What follows is a table of 8 crystals that contain titanium. The formation energy and mean nearest-neighbour distance in it were calculated at the PBEsol level with the unnamed plane-wave code.

| crystal | formation energy (eV/atom) | mean nearest-neighbour distance (Å) |
|---|---|---|
| TiVCd (I4mm) | 0.10 | 2.71 |
| Ti12In2TlSn (P-6m2) | -0.19 | 2.89 |
| TiNb2VO8 (Immm) | -2.71 | 1.97 |
| HfTiNbVO8 (Cm) | -2.90 | 1.96 |
| Ti4Ni3PdSi4 (Pm) | -0.91 | 2.39 |
| TiWO5 (Amm2) | -2.49 | 1.88 |
| Ti2TaMo3 (P4/mmm) | -0.08 | 2.73 |
| TiMoN (C2) | -0.96 | 2.04 |

If you sort by mean nearest-neighbour distance, Ti12In2TlSn comes out on top with 2.89 Å and TiWO5 at the bottom with 1.88 Å. Looking down the columns, crystals with a larger mean nearest-neighbour distance usually also show a higher formation energy. For Ti12In2TlSn and TiVCd, the mean nearest-neighbour distance is 2.89 Å and 2.71 Å, and the formation energy is -0.19 eV/atom and 0.10 eV/atom. Here the crystal with the larger mean nearest-neighbour distance has the lower formation energy, against the tendency.